# Calculated shear modulus and elastic constant C12 of crystals that contain bismuth

For each of 11 crystals that contain bismuth, the shear modulus and elastic constant C12 were calculated with MACE-MPA-0 using MACE and are given in the table below.

```
crystal	structure	shear modulus (GPa)	C12 (GPa)
BaSrBi5Sb	P4/mmm	12	39.49
Si2Bi2O7	Fd-3m	86	155.81
NaBiO2	R-3m	31	53.54
CsNa2Bi	Heusler	10	12.88
Al4BiSbAs2	R3m	24	37.21
InBi	zinc blende	12	28.27
Bi2TeO2	I4/mmm	33	79.32
Hf3Ru3BiAs2	P3	60	136.46
Na2VBiO6	R3	29	72.75
ScRuBi2O6	P4/mmm	55	125.91
YNiBi	half-Heusler	52	58.45
```

Sorting by elastic constant C12 shows a tendency: a higher elastic constant C12 is usually paired with a higher shear modulus. The tendency does not hold for BaSrBi5Sb and Al4BiSbAs2. Although BaSrBi5Sb has the higher elastic constant C12, 39.49 GPa against 37.21 GPa, its shear modulus of 12 GPa is lower than the 24 GPa of Al4BiSbAs2. The shear modulus is highest for Si2Bi2O7, at 86 GPa, and lowest for CsNa2Bi, at 10 GPa.